Below you will find 11 crystals of three elements, together with their volume per atom and density. These numbers were calculated using MACE and MACE-MPA-0. Only the mean atomic mass column was not calculated in this way: it is taken from the formula.

```
crystal	structure	volume per atom (Å³)	density (g/cm³)	mean atomic mass (u)
In5BiSb4	Imm2	36.724	5.743	127.01
SnPb5Se6	C2/m	29.795	7.564	135.71
Zr2HfSe6	Immm	23.250	6.624	92.75
ZrTiSe4	P2_1/m	22.518	5.592	75.83
BaCu2S2	I4/mmm	19.774	5.518	65.71
NaLi5P2	P3m1	16.330	1.521	14.95
HfTaN	Pmn2_1	14.425	14.330	124.48
GaFe2O4	Imma	11.344	5.132	35.06
TiSnO4	P-4m2	11.157	5.719	38.43
Ti2WC3	I4/mmm	10.210	8.555	52.60
ScAlN2	Pmmn	10.056	4.126	24.99
```

There is a tendency here: the higher the mean atomic mass, the larger the volume per atom. It does not hold for every pair. Compared with NaLi5P2, Ti2WC3 has the higher mean atomic mass (52.60 u against 14.95 u), yet its volume per atom of 10.210 Å³ is smaller than the 16.330 Å³ of NaLi5P2. Comparing HfTaN with ZrTiSe4 gives another counter-example. Of the two, HfTaN has the higher mean atomic mass, 124.48 u rather than 75.83 u, and yet the volume per atom of HfTaN, 14.425 Å³, is smaller than the 22.518 Å³ found for ZrTiSe4. The volume per atom ranges from 10.056 Å³ for ScAlN2 up to 36.724 Å³ for In5BiSb4. Among the crystals in the table, 3 contain selenium. Their mean volume per atom is 25.188 Å³, whereas the mean for the others is 16.252 Å³.